### Table: density and mean nearest-neighbour distance for crystals that contain oxygen

The table lists density and mean nearest-neighbour distance for 13 crystals that contain oxygen, calculated with PBEsol in VASP. The atomic mass column needs no calculation. Each value derives from the formula.

```
crystal     structure  density (g/cm³)  mean nearest-neighbour distance (Å)  mean atomic mass (u)
SrHf2PbO6      P4/nbm             9.17                               2.1756                  74.8
TaVBi2O8         P2/c             7.21                               1.8793                  64.8
Ba2MnHgO4      P4/mmm             6.84                               2.2431                  74.3
HfNb3O8          Cmmm             6.82                               2.0336                  48.8
SrLaFe2O6      P4/mmm             6.54                               2.0510                  43.4
LaYCO             R3m             6.36                               2.4921                  64.0
BaSr2Nb3O9      P-3m1             6.19                               2.1788                  49.0
CrW3O12            Cm             6.06                               1.7638                  49.7
ScGaCuO4          R3m             5.16                               1.9595                  34.6
Al2CdSnO6       P-6m2             5.16                               1.9960                  38.1
BaCaGa4O8        Imm2             5.01                               1.9468                  41.7
Al3GaO6            R3             4.63                               1.8731                  24.7
LiMgPO4          Pnma             3.00                               1.6964                  18.0
```

- Of all entries, LiMgPO4 shows the lowest density, 3.00 g/cm³, and SrHf2PbO6 the highest density, 9.17 g/cm³.
- Crystals with a higher mean atomic mass tend to have a higher density as well.
- Not every pair follows the rule. The mean atomic mass of CrW3O12 is higher than that of SrLaFe2O6, 49.7 u against 43.4 u, yet its density, 6.06 g/cm³, is lower than that of SrLaFe2O6, 6.54 g/cm³.
- Density is mean atomic mass over volume per atom. The atoms of CrW3O12 are heavier than those of SrLaFe2O6, but they also take up more room, 13.62 Å³ against 11.02 Å³. That is why CrW3O12 ends up less dense.
- A further exception involves LaYCO and HfNb3O8. Of the two, LaYCO has the higher mean atomic mass (64.0 u versus 48.8 u) and yet the lower density (6.36 g/cm³ versus 6.82 g/cm³).
- LaYCO is less dense than HfNb3O8 even with heavier atoms, because its atoms take up more room (16.69 Å³ against 11.87 Å³). Density divides mean atomic mass by volume per atom, and here the volume term wins.
- Crystals that contain strontium (3 in the table) average 7.30 g/cm³ in density, against 5.62 g/cm³ for the others.